What follows is a table of volume per atom and density for 11 crystals that contain cobalt, computed with PBEsol in VASP. Unlike the other columns, the mean atomic mass is simply worked out from the formula and is not a computed result.

| crystal | structure | volume per atom (Å³) | density (g/cm³) | mean atomic mass (u) |
|---|---|---|---|---|
| NbAlCo2 | P4/mmm | 12.42 | 7.947 | 59 |
| Al3CoNiCu | Amm2 | 11.93 | 6.079 | 44 |
| Co3Sn2Te2 | R-3m | 17.90 | 8.871 | 96 |
| ZnFeCo4O8 | R3m | 9.23 | 6.231 | 35 |
| CoPdB | Ima2 | 10.01 | 9.745 | 59 |
| Co4Ni5Cu3 | Pmm2 | 10.63 | 9.373 | 60 |
| SrCoO3 | cubic perovskite | 10.75 | 6.008 | 39 |
| Co3AuSn4 | P2/m | 17.73 | 9.934 | 106 |
| CoNiSn | P3m1 | 13.29 | 9.841 | 79 |
| CoNiSi4 | Pmmn | 12.65 | 5.032 | 38 |
| CoPtSi2 | Pmn2_1 | 13.18 | 9.771 | 78 |

The mean atomic mass and the volume per atom mostly move together in this table, with a higher mean atomic mass usually meaning a larger volume per atom. An example that does not fit is Co4Ni5Cu3, whose mean atomic mass of 60 u is higher than the 38 u of CoNiSi4, while its volume per atom, at 10.63 Å³, is smaller than the 12.65 Å³ of CoNiSi4.

Co3Sn2Te2 has the largest volume per atom in the table, at 17.90 Å³. The smallest volume per atom belongs to ZnFeCo4O8, at 9.23 Å³. Averaged over the 3 crystals that contain tin, the volume per atom is 16.31 Å³. For the remaining crystals the mean is 11.35 Å³.